**Crystals that contain silicon: densities of states near the Fermi level**

Calculations with LDA in CP2K were carried out for 9 crystals that contain silicon. The table gives the resulting densities of states near the Fermi level. Structural relaxation was carried out separately, with PBE, before the present calculations. The mean atomic mass is not a product of the calculations. It is fixed by the chemical formula.

| crystal | structure | DOS within 0.2 eV of the Fermi level (states/eV per atom) | mean atomic mass (u) |
|---|---|---|---|
| La2CdSi | Amm2 | 1.07 | 105 |
| ZrTiSi4 | F222 | 0.36 | 42 |
| Ti2MoSi6 | C222 | 0.29 | 40 |
| Co2NiSi6 | P-3m1 | 0.24 | 38 |
| Si4Ge5Sn | R3m | 0.06 | 59 |
| NiSi | P2_13 | 0.35 | 43 |
| Co2NiSi6 | Immm | 0.25 | 38 |
| CoCuSi2 | Pmn2_1 | 0.39 | 45 |
| Si4Ge4SnC | Imm2 | 0.12 | 53 |

The density of states near the Fermi level ranges from 0.06 states/eV per atom for Si4Ge5Sn to 1.07 states/eV per atom for La2CdSi. No clear relation between the mean atomic mass and the density of states near the Fermi level is apparent in this table.